# Computed mean nearest-neighbour distance and surface energy of selected films with (11-20) faces

Listed below are the mean nearest-neighbour distance and surface energy of 9 films with (11-20) faces. All values were obtained from SevenNet-0 calculations in SevenNet.

| crystal | crystal structure | film | mean nearest-neighbour distance (Å) | surface energy (J/m²) |
|---|---|---|---|---|
| Al5Ag2(11-20) | R-3m | 4.3 Å | 2.662 | 0.848 |
| GaAlSb2(11-20) | R3m | 6.5 Å | 2.660 | 0.398 |
| ScAlO3(11-20) | R3c | 7.7 Å | 1.901 | 1.385 |
| TaSi3C4(11-20) | P3m1 | 4.7 Å | 1.848 | 2.442 |
| MgZn3O4(11-20) | R3m | 8.1 Å | 1.944 | 0.999 |
| Nb2CN(11-20) | R-3m | 9.4 Å | 2.144 | 1.971 |
| NiPdSi4(11-20) | R-3m | 7.9 Å | 2.322 | 0.698 |
| Al2GaInP4(11-20) | P3m1 | 9.8 Å | 2.378 | 0.618 |
| ZnGeAsP(11-20) | R3m | 6.0 Å | 2.379 | 0.387 |

- The largest mean nearest-neighbour distance in the table is found for Al5Ag2(11-20), with 2.662 Å. The smallest mean nearest-neighbour distance is that of TaSi3C4(11-20), with 1.848 Å.
- A larger mean nearest-neighbour distance is mostly accompanied by a lower surface energy in this table.
- Al5Ag2(11-20) and Al2GaInP4(11-20) do not follow this trend. Al5Ag2(11-20) has the larger mean nearest-neighbour distance (2.662 Å against 2.378 Å), but its surface energy is higher (0.848 J/m² against 0.618 J/m²).